For 8 films that contain silver, the electron affinity, minimum direct gap and ionisation energy were calculated with r2SCAN. The calculations were done in VASP. The table shows the results. A relaxation with PBEsol was done first. The calculations here use the resulting structures.

```
crystal         crystal structure                     film  electron affinity (eV)  minimum direct gap (eV)  ionisation energy (eV)
NaCo2AgO4(010)               C2/m                    5.7 Å                    3.24                     0.77                    3.93
Li3AgHN(001)                    –  10 Å, Ag at the surface                    3.35                     1.45                    4.77
Li9AgO5(311)                    –  14 Å, Ag at the surface                    3.45                     1.33                    4.71
AgHF2(11-20)                 R-3m                    9.3 Å                    3.76                     2.18                    5.94
CuAgS(100)                   Cmcm                    7.8 Å                    3.93                     1.85                    5.66
AgCl(001)               rock salt                   21.8 Å                    4.01                     2.76                    5.48
Ag2S(100)                    Cmcm                    7.0 Å                    4.05                     1.54                    5.09
AgBr(11-20)              wurtzite                   17.4 Å                    4.56                     1.80                    6.36
```

The largest electron affinity in the table belongs to AgBr(11-20) (4.56 eV). The smallest electron affinity belongs to NaCo2AgO4(010) (3.24 eV). When the electron affinity is larger, the ionisation energy is usually higher too. The trend does not hold for Ag2S(100) and AgHF2(11-20). Ag2S(100) has an electron affinity of 4.05 eV, while AgHF2(11-20) has 3.76 eV. However, Ag2S(100) has an ionisation energy of 5.09 eV, which is lower than the 5.94 eV of AgHF2(11-20).